Calculations with PBE in VASP gave the density, volume per atom and band gap for 20 crystals that contain sulfur, which are tabulated below. The column for mean atomic mass followed from the composition alone and did not depend on the calculations.

```
crystal     structure  density (g/cm³)  volume per atom (Å³)  mean atomic mass (u)  band gap (eV)
Pd4Te3S5           R3             6.54                20.498                    81          0.000
MgZn5TeS5        P3m1             4.00                22.112                    53          0.000
CaMg2Sn2S5     I4/mmm             3.65                22.159                    49          0.000
NbInS4           Cmmm             4.03                23.055                    56          0.000
ScTaS2          P-6m2             6.00                20.072                    73          0.000
InAuS2           C2/m             7.43                21.013                    94          0.000
Sn7Se5S2         R-3m             5.67                26.970                    92          0.000
TiCrS4           Cmmm             3.39                18.619                    38          0.000
Bi2CS              Cm             8.76                21.885                   116          0.000
InAsTeS2         Imm2             4.02                31.483                    76          0.267
ZnCd2TeSeS     Pmn2_1             5.16                28.373                    88          0.439
MgSnSeS           R3m             4.56                23.146                    64          0.514
ZnCd3Se2S2       Pmm2             4.94                26.265                    78          0.774
ZrHfS4         P4/nbm             5.34                20.619                    66          0.834
Rb2K2Se3S3         Cm             2.98                32.486                    58          0.852
Zn2Cd3S5          R3m             4.41                23.657                    63          1.178
Li4TiS3O       Cmc2_1             2.06                16.836                    21          1.810
MgZn3SeS3        Amm2             3.78                21.742                    49          1.814
Li3PSeS3           Cm             2.28                20.681                    28          2.475
Ba2SI2           Ibam             4.04                46.124                   112          2.727
```

A higher mean atomic mass was, as a rule, accompanied by a higher density. Against this tendency, the mean atomic mass of Ba2SI2 (112 u) exceeded that of ScTaS2 (73 u), while the density of Ba2SI2, at 4.04 g/cm³, was lower than that of ScTaS2, at 6.00 g/cm³. Density is the mean atomic mass divided by the volume per atom. For Ba2SI2, the volume per atom of 46.124 Å³, against 20.072 Å³ for ScTaS2, was large enough to make it the less dense crystal even though its atoms were heavier. The extremes of the density were 8.76 g/cm³ for Bi2CS and 2.06 g/cm³ for Li4TiS3O. Band gaps calculated with PBE are usually smaller than measured ones.